**Band gap on the k-point mesh, formation energy and maximum atomic spin moment of crystals of four elements from calculation**

For 17 crystals of four elements I calculated the band gap on the k-point mesh, formation energy and maximum atomic spin moment with PBE+U, running the calculations in VASP. The results are in the table that follows. Gaps under 0.1 eV are given as zero. I did not calculate the mean atomic mass. It comes directly from the chemical formula.

```
crystal               gap on the k-point mesh (eV)  formation energy (eV/atom)  mean atomic mass (u)  max. spin moment of an atom (μB)
Sr2Eu2Pd7Sn9 (P-4m2)                           0.0                       -0.66                114.62                               6.7
SrGdAgGe3 (Fddd)                               0.0                       -0.51                 95.11                               7.0
Ba2VOsO6 (P-3m1)                               0.0                       -2.55                 61.18                               1.7
Ba3Cr2SnO9 (P6_3mc)                            0.8                       -2.55                 51.91                               2.9
SrYCo4O7 (C2)                                  0.2                       -2.10                 40.33                               2.8
Sr2ScFeO5 (Ima2)                               2.8                       -3.02                 39.56                               4.2
BaSrNi3F10 (C2/m)                              5.6                       -3.08                 39.40                               1.8
YNbMn2O6 (P2_1/c)                              2.6                       -2.85                 38.77                               4.6
Sr2Zn2CoF10 (C2/m)                             3.6                       -3.16                 36.99                               2.8
VMnAgF6 (C2)                                   2.1                       -2.70                 36.42                               4.7
ZrMnCu2F8 (I-4)                                0.6                       -2.79                 35.44                               4.7
V3AlCu3O8 (C2/m)                               0.0                       -1.66                 33.23                               2.0
Cr3Co4CuO12 (Im-3)                             0.0                       -1.34                 32.36                               3.0
Li4Ni3SbO8 (R-3m)                              0.0                       -1.80                 28.35                               1.7
Mg2V3FeO8 (C2/m)                               1.6                       -2.58                 27.52                               4.3
ScMnAl2O6 (Pc)                                 0.7                       -3.12                 24.99                               3.9
Li4TiCrO6 (C2)                                 1.2                       -2.62                 18.63                               2.1
```

The mean maximum atomic spin moment is 2.1 μB for the 3 crystals that contain barium and 3.9 μB for all other crystals here. There is no clear tendency linking the maximum atomic spin moments and the mean atomic masses of these crystals.